The table below lists 13 point defects in crystals that contain tantalum with their maximum shift of a host atom and defect formation energy, all calculated with MACE-MPA-0 in MACE.

| crystal | crystal structure | defect | max. shift of a host atom (Å) | defect formation energy (eV) |
|---|---|---|---|---|
| ScTaO4 | P2/c | Sc vacancy, cell of 23 atoms | 0.2 | 13.923 |
| YScTa2O8 | P2 | Y interstitial, cell of 25 atoms | 0.7 | 2.900 |
| TaNbCN | R3m | B interstitial, cell of 29 atoms | 1.4 | 2.398 |
| TiTaN2 | P-3m1 | Ti vacancy, cell of 35 atoms | 0.2 | 2.313 |
| LuScTa2O8 | C2 | Lu interstitial, cell of 25 atoms | 0.4 | 2.290 |
| Ba2TiTaO6 | P4/mmm | H interstitial, cell of 31 atoms | 0.6 | 1.814 |
| Ta5Si3 | P6_3/mcm | Si vacancy, cell of 31 atoms | 0.1 | 1.736 |
| TaSi2 | P6_422 | H interstitial, cell of 28 atoms | 0.1 | 0.919 |
| TaNbN2 | Pmm2 | Ta-on-Nb antisite, cell of 32 atoms | 0.0 | −0.050 |
| Ta2NbN3 | Amm2 | Ta-on-Nb antisite, cell of 30 atoms | 0.0 | −0.057 |
| Ta8Pt | I4/mmm | H interstitial, cell of 28 atoms | 0.1 | −0.277 |
| TaVN2 | P-6 | Ta-on-V antisite (site 1 of 3), cell of 36 atoms | 0.1 | −0.636 |
| Ta3NbSiC3 | Immm | Si vacancy, cell of 31 atoms | 0.1 | −1.964 |

The defect formation energy is highest for the Sc vacancy in ScTaO4 (13.923 eV) and lowest for the Si vacancy in Ta3NbSiC3 (−1.964 eV). There is a tendency for a larger maximum shift of a host atom to come with a higher defect formation energy, with some exceptions. For the Si vacancy in Ta3NbSiC3 against the Ta-on-Nb antisite in TaNbN2 it works the other way: the larger maximum shift of a host atom belongs to the Si vacancy in Ta3NbSiC3 (0.1 Å against 0.0 Å), but the defect formation energy of the Si vacancy in Ta3NbSiC3 is lower (−1.964 eV against −0.050 eV). We see this again when comparing the H interstitial in Ba2TiTaO6 with the Sc vacancy in ScTaO4. The maximum shift of a host atom is 0.6 Å for the H interstitial in Ba2TiTaO6 and 0.2 Å for the Sc vacancy in ScTaO4, and the defect formation energy is 1.814 eV and 13.923 eV respectively, so the H interstitial in Ba2TiTaO6 combines the larger maximum shift of a host atom with the lower defect formation energy of the two. On average, the defect formation energy is 6.371 eV for the 3 crystals that contain scandium and 0.620 eV for all others. The defects are neutral, and their energies are for atoms exchanged with the pure elements.